## Crystals that contain gold: refractive index at 589 nm and volume per atom

The table lists the refractive index at 589 nm and volume per atom of 9 crystals that contain gold, as calculated with PBEsol in VASP. The column of mean atomic mass is taken from the formulae and does not depend on the calculations.

| crystal | refractive index at 589 nm | volume per atom (Å³) | mean atomic mass (u) |
|---|---|---|---|
| Au5Sn (R32) | 1.78 | 17.9 | 183.93 |
| Au4TeSe5 (I4/m) | 1.79 | 20.7 | 131.03 |
| AgAuSn8 (C222) | 2.61 | 24.9 | 125.45 |
| In8AgAu (C222) | 1.33 | 24.3 | 122.34 |
| Cu4AuSn (C2) | 1.67 | 14.0 | 94.98 |
| CaAu2SiS4 (I222) | 3.20 | 22.2 | 73.79 |
| AlAuO2 (R3m) | 2.17 | 12.5 | 63.99 |
| VAuO3 (R-3) | 3.62 | 11.8 | 59.18 |
| Ca2Ag3AuSi2S8 (P2) | 3.24 | 20.7 | 57.09 |

As a rule, crystals whose refractive index at 589 nm is higher have a lower mean atomic mass. An exception is formed by Au5Sn and In8AgAu: Au5Sn has the higher refractive index at 589 nm (1.78 against 1.33), yet its mean atomic mass is higher (183.93 u against 122.34 u).